**Calculated distance to the site's neighbours and change in volume per atom for point defects in crystals that contain arsenic**

For 13 point defects in crystals that contain arsenic the calculated distance to the site's neighbours and change in volume per atom are given below. The calculations used PET-MAD-S 1.6 and were run in UPET 0.3.1.

```
crystal,crystal structure,defect,mean distance to neighbours (Å),change in volume (%)
Na5Cd2As3,I4/mmm,10% Ba,3.37,6.75
ZrCuSiAs,P4/nmm,"Hf-doped, cell of 32 atoms",2.78,-0.35
BaPd2As2,P4/mmm,25% Sb,2.78,3.96
WMoAs2P2,Cm,8.33% Te,2.64,1.42
ScAl2InAs4,P3m1,25% Hg,2.62,2.21
Li4Zn4As3P,P-43m,"Ag-doped, cell of 24 atoms",2.60,1.06
AlGaBAs3,P3m1,"Hg-doped, cell of 36 atoms",2.53,1.13
AlGa10InAs2P10,P1,"Se-doped, cell of 24 atoms",2.53,1.39
AlIn2SbAs2,Imm2,"Ge-doped, cell of 30 atoms",2.49,-1.06
AlGa2As3,I-4m2,"Ge-doped, cell of 30 atoms",2.46,0.29
AlGa2In2As5,R3m,"Zn-doped, cell of 30 atoms",2.43,-1.86
Ga2SbAs,R3m,"Si-doped, cell of 28 atoms",2.42,-0.62
Ga6AsP2N3,P31m,16.7% Zn,2.19,-0.76
```

The largest distance to the site's neighbours in the table belongs to Na5Cd2As3 with 10% Ba (3.37 Å), the smallest to Ga6AsP2N3 with 16.7% Zn (2.19 Å). On the whole, the change in volume per atom rises with the distance to the site's neighbours: where the distance to the site's neighbours is larger, the change in volume per atom is mostly larger too. Hf-doped ZrCuSiAs and Se-doped AlGa10InAs2P10 go against this tendency. Hf-doped ZrCuSiAs has the larger distance to the site's neighbours (2.78 Å against 2.53 Å), yet its change in volume per atom is smaller (−0.35 % against 1.39 %). Comparing Ge-doped AlIn2SbAs2 with Si-doped Ga2SbAs gives one more exception. The change in volume per atom of Ge-doped AlIn2SbAs2 is smaller than that of Si-doped Ga2SbAs (−1.06 % and −0.62 %), even though Ge-doped AlIn2SbAs2 has the larger distance to the site's neighbours (2.49 Å and 2.42 Å).